The table lists the net spin moment per atom, density of states near the Fermi level and degree of spin polarisation near the Fermi level of 9 crystals that contain titanium, calculated with rSCAN in VASP 6.6.1. The crystal structures were relaxed beforehand with PBE. Note on the mass column: these values follow from the formulas and are not calculated results.

| crystal | structure | net moment per atom (μB) | mean atomic mass (u) | DOS within 0.2 eV of the Fermi level (states/eV per atom) | degree of spin polarisation (%) |
|---|---|---|---|---|---|
| Zr2TiAl | Heusler | 0.614 | 64.3 | 0.71 | 30.3 |
| TiAlCoNi | P4mm | 0.325 | 48.1 | 0.45 | 38.0 |
| TiTaNi4 | F-43m | 0.291 | 77.3 | 1.10 | 42.2 |
| TiAlCoAg | P4mm | 0.264 | 60.4 | 0.67 | 40.9 |
| LaTiO3 | P3m1 | 0.200 | 47.0 | 0.42 | 100.0 |
| LaTi2BiO6 | P4/mmm | 0.139 | 54.0 | 0.51 | 47.6 |
| TiTaO4 | Cmmm | 0.138 | 48.8 | 0.47 | 76.0 |
| YTiO3 | P6_3/mmc | 0.105 | 37.0 | 0.49 | 60.1 |
| Ba2TiVO6 | P4/mmm | 0.100 | 46.9 | 0.21 | 100.0 |

Of the crystals in the table, TiTaNi4 has the highest density of states near the Fermi level (1.10 states/eV per atom) and Ba2TiVO6 has the lowest density of states near the Fermi level (0.21 states/eV per atom). As a tendency, a higher mean atomic mass goes with a higher density of states near the Fermi level. A few crystals may depart from it.

Compare TiAlCoNi with YTiO3: the mean atomic mass is higher for TiAlCoNi (48.1 u) than for YTiO3 (37.0 u), while the density of states near the Fermi level of TiAlCoNi (0.45 states/eV per atom) is lower than that of YTiO3 (0.49 states/eV per atom). This is an exception to the tendency. A mean density of states near the Fermi level of 0.42 states/eV per atom is found for the 5 crystals that contain oxygen, against 0.73 states/eV per atom for the remaining ones.